Below are 9 palladium-doped crystals that contain oxygen with their gap between filled and empty levels and distance to the site's neighbours. All values come from PBE calculations run in VASP.

```
crystal	crystal structure	defect	gap between filled and empty levels (eV)	mean distance to neighbours (Å)
TiO2	Pnma	Pd-doped, cell of 24 atoms	0.719	1.96
SiGeO4	Cmmm	Pd-doped, cell of 24 atoms	0.803	1.97
ZrO2	Pnma	Pd-doped, cell of 24 atoms	0.717	1.98
HfTiO4	Pmma	Pd-doped, cell of 24 atoms	1.037	2.03
SnO2	I4_1/amd	Pd-doped, cell of 30 atoms	1.143	2.04
HfO2	I4_1/amd	Pd-doped, cell of 30 atoms	1.621	2.04
Zr3HfO8	Immm	Pd-doped, cell of 24 atoms	0.960	2.06
Li2HfWO6	R3	Pd-doped, cell of 40 atoms	0.000	2.23
Li2TaNbO6	R3	Pd-doped, cell of 40 atoms	0.000	2.35
```

The distance to the site's neighbours is largest for Pd-doped Li2TaNbO6 and smallest for Pd-doped TiO2, with values of 2.35 Å and 1.96 Å. Knowing the gap between filled and empty levels of a crystal in this table says little about its distance to the site's neighbours.